Computed effective electron mass and formation energy for crystals of space group R-3m

All entries in the table come from PBE calculations in CP2K 2026.2 and give the effective electron mass and formation energy of 8 crystals of space group R-3m.

\begin{tabular}{lrr}
\hline
crystal & electron mass (mₑ) & formation energy (eV/atom) \\
\hline
BaMgCl2F2 & 0.892 & -2.465 \\
HfSnO4 & 0.349 & -2.373 \\
AlCuO2 & 0.657 & -2.046 \\
NaLiCo2O4 & 1.309 & -1.398 \\
Zr5SiN8 & 0.346 & -1.306 \\
SrPb3Se2S2 & 0.185 & -0.911 \\
CaPb3Se2S2 & 0.176 & -0.906 \\
BaPb3Se2S2 & 0.199 & -0.903 \\
\hline
\end{tabular}

CaPb3Se2S2 sits at the bottom of the effective electron mass range with 0.176 mₑ, and NaLiCo2O4 at the top with 1.309 mₑ. In most cases, the larger the effective electron mass, the lower the formation energy. Exceptions exist. One is NaLiCo2O4, whose effective electron mass of 1.309 mₑ is larger than the 0.349 mₑ of HfSnO4, while its formation energy of -1.398 eV/atom is higher than the -2.373 eV/atom of HfSnO4.